### Films that contain oxygen: electron affinity and band gap

Listed: electron affinity and band gap of 8 films that contain oxygen, computed with PBE in Quantum ESPRESSO. Structures were relaxed beforehand with r2SCAN, not with the method used here.

```
crystal        crystal structure    film  electron affinity (eV)  band gap (eV)
In2O3(100)                  C2/m  17.4 Å                    5.49          0.809
SiO2(0001)                P3_221   9.1 Å                    4.47          3.862
ZrSeO(100)                P4/nmm   3.6 Å                    4.34          1.288
PbSO3(010)                P2_1/m   8.0 Å                    3.42          2.529
NaNO2(100)                  Imm2   8.9 Å                    3.16          2.253
Sr2PdO3(001)                Immm   6.4 Å                    2.56          0.267
Y2O3(010)                   Pccn  12.1 Å                    1.81          2.324
LaCuO2(11-20)               R-3m   3.8 Å                    1.73          2.328
```

No clear relation between the band gap and the electron affinity is seen in this table. SiO2(0001) has the largest band gap in the table, at 3.862 eV. Sr2PdO3(001) has the smallest, at 0.267 eV.